### Mean nearest-neighbour distance and density of states near the Fermi level of films with (110) faces that contain ruthenium

The table below lists mean nearest-neighbour distance and density of states near the Fermi level for 17 films with (110) faces that contain ruthenium, all calculated with r2SCAN in VASP.

```
crystal	crystal structure	film	mean nearest-neighbour distance (Å)	DOS within 0.2 eV of the Fermi level (states/eV per atom)
HfRu(110)	CsCl type	9.1 Å	2.718	0.57
TiAlRu2(110)	P4/mmm	4.3 Å	2.526	1.10
RuMoSi(110)	half-Heusler	10.2 Å	2.441	0.55
TiNbAl2Ru(110)	I4mm	6.5 Å	2.588	0.54
NiPtRu2(110)	Pmmm	6.5 Å	2.516	1.37
Al3Ru2(110)	I4/mmm	6.5 Å	2.526	0.49
AlRu2W(110)	Heusler	4.3 Å	2.497	0.50
PtRu(110)	P4/mmm	9.5 Å	2.646	1.37
AlRu(110)	CsCl type	12.6 Å	2.571	0.84
ZnRu2Ge(110)	P4/mmm	6.3 Å	2.542	1.13
TaNbRu2(110)	P4/mmm	6.4 Å	2.655	0.73
Nb2PtRu(110)	P4/mmm	6.0 Å	2.670	0.97
TiTaRu2(110)	P4/mmm	6.5 Å	2.643	0.74
Ti2CuRu(110)	P4/mmm	8.6 Å	2.570	0.84
TiRu(110)	CsCl type	12.9 Å	2.606	0.57
NiRu(110)	P4/mmm	10.9 Å	2.516	1.38
Ta3Ru(110)	P4/mmm	9.0 Å	2.695	0.91
```

Of all entries, HfRu(110) shows the largest mean nearest-neighbour distance, 2.718 Å, and RuMoSi(110) the smallest, 2.441 Å. For these crystals, knowing the mean nearest-neighbour distance tells you little about the density of states near the Fermi level.